Calculated gap between filled and empty levels and maximum atomic spin moment for point defects in crystals that contain tellurium

For 12 point defects in crystals that contain tellurium, the table gives the gap between filled and empty levels and maximum atomic spin moment as calculated in GPAW at the HSE06@PBE level. The crystal structures were relaxed with r2SCAN before these calculations.

\begin{tabular}{lrrrr}
\hline
crystal & crystal structure & defect & gap between filled and empty levels (eV) & max. spin moment of an atom (μB) \\
\hline
ZnCdTe2 & Cm & Sb-doped, cell of 32 atoms & 0.73 & 0.241 \\
As2Te3 & – & Te-on-As antisite, sheet, cell of 30 atoms & 0.96 & 0.203 \\
Mg2TeSe & Pmn2\_1 & Sb-doped, cell of 32 atoms & 0.78 & 0.222 \\
GaTeCl & – & Sn-doped, sheet, cell of 36 atoms & 0.80 & 0.138 \\
Mg3Te2Se & I-4m2 & Mg vacancy (next to 4 Te), cell of 29 atoms & 0.66 & 0.166 \\
AlGaTe2 & – & 20\% Pb, sheet & 0.60 & 0.082 \\
Mg2Cd2Te3Se & C2 & 5.56\% Sb & 0.69 & 0.192 \\
AlGaTeS2 & Imm2 & Bi-doped, cell of 30 atoms & 1.27 & 0.281 \\
Li2ZrTeO6 & R3 & Te vacancy, cell of 39 atoms & 1.57 & 0.494 \\
Mg4Te3Se & P-4m2 & P-doped, cell of 32 atoms & 1.01 & 0.203 \\
Ba2YInTe5 & Cmc2\_1 & Sb-doped, cell of 36 atoms & 0.65 & 0.205 \\
Rb2TeBr6 & Fm-3m & Br vacancy, cell of 35 atoms & 1.28 & 0.271 \\
\hline
\end{tabular}

Of all entries, the Te vacancy in Li2ZrTeO6 has the largest maximum atomic spin moment (0.494 μB) and AlGaTe2 with 20% Pb the smallest maximum atomic spin moment (0.082 μB). The gap between filled and empty levels and the maximum atomic spin moment tend to rise together: a larger gap between filled and empty levels usually comes with a larger maximum atomic spin moment. Sn-doped GaTeCl and Sb-doped Ba2YInTe5 run counter to this tendency. The gap between filled and empty levels of Sn-doped GaTeCl (0.80 eV) exceeds that of Sb-doped Ba2YInTe5 (0.65 eV), whereas the maximum atomic spin moment of Sn-doped GaTeCl (0.138 μB) is smaller than that of Sb-doped Ba2YInTe5 (0.205 μB).